**Calculated net spin moment per atom, ionisation energy and electron affinity for films that contain iron**

Here are 6 films that contain iron together with their net spin moment per atom, ionisation energy and electron affinity. These values are calculated, not measured: the method is PBE, and the program is the unnamed code.

```
crystal           crystal structure    film  net moment per atom (μB)  ionisation energy (eV)  electron affinity (eV)
La2ScFeO6(11-20)              P-6m2   3.8 Å                       0.3                    3.38                   2.964
NaFeF3(110)                    Cmcm  12.1 Å                       0.8                    3.96                   3.676
La2AlFeO6(11-20)                R-3   8.3 Å                       0.5                    4.78                   4.486
FeSiO3(001)                    C2/c   9.9 Å                       0.8                    4.90                   4.668
FeCuSeO(11-20)                 P3m1   5.2 Å                       0.9                    5.16                   5.050
Fe2TeO6(001)               P4_2/mnm  17.9 Å                       0.9                    5.51                   5.365
```

There is a clear tendency here: where the ionisation energy is higher, the net spin moment per atom is usually larger too. A departure from this is found for La2AlFeO6(11-20) and NaFeF3(110). Although the ionisation energy of La2AlFeO6(11-20) is higher (4.78 eV versus 3.96 eV), its net spin moment per atom is smaller (0.5 μB versus 0.8 μB).